All values in the table are calculated results: the volume per atom and formation energy of 9 crystals of space group Fm-3m, obtained with OFR2 in VASP.

```
crystal    volume per atom (Å³)  formation energy (eV/atom)
Ba2TiNbO6                13.077                     -3.1726
AlRu7                    13.496                      0.0320
MnFe3                    10.817                      0.0557
CoPt7                    14.738                     -0.0410
AlPt7                    14.896                     -0.3371
InAu3                    18.138                     -0.0962
AlIr7                    14.037                     -0.2266
Ba2HfTiO6                13.374                     -3.4130
MnNi6Sn                  11.722                     -0.1177
```

The volume per atom ranges from 10.817 Å³ for MnFe3 up to 18.138 Å³ for InAu3. For these crystals, the volume per atom does not follow the formation energy in any obvious way.